### Data set of crystals of three elements: band gaps

The band gaps listed here for 11 crystals of three elements are calculated values. We obtained them with PW91 in SIESTA. All crystal structures were first relaxed with PBE+D3(BJ), and the calculations were then done on those structures. No calculation went into the mean atomic mass. It is derived from the formula of each crystal.

| crystal | structure | mean atomic mass (u) | band gap (eV) |
|---|---|---|---|
| AlH3O3 | P2_1/c | 11 | 5.6 |
| GaH3O3 | P2_1/c | 17 | 4.0 |
| InH3O3 | P2_1/c | 24 | 3.0 |
| PtSn2S6 | P-3m1 | 69 | 0.6 |
| Nb2TeSe3 | P3m1 | 92 | 0.0 |
| Mo2TeSe3 | P3m1 | 93 | 0.4 |
| Sn2TeSe3 | P3m1 | 100 | 0.0 |
| PtSn2Se6 | P-3m1 | 101 | 0.0 |
| VGaTe4 | P2/m | 105 | 0.0 |
| W2TeSe3 | P3m1 | 122 | 0.5 |
| Re2TeSe3 | P3m1 | 123 | 0.0 |

Moving one element down a group of the periodic table while keeping the rest fixed gives AlH3O3 5.6 eV, GaH3O3 4.0 eV, InH3O3 3.0 eV. The band gap drops at every step. Across the table, a higher mean atomic mass tends to go with a smaller band gap. Compare W2TeSe3 with Nb2TeSe3. Although W2TeSe3 has the higher mean atomic mass (122 u, against 92 u), its band gap of 0.5 eV is larger than the 0.0 eV of Nb2TeSe3.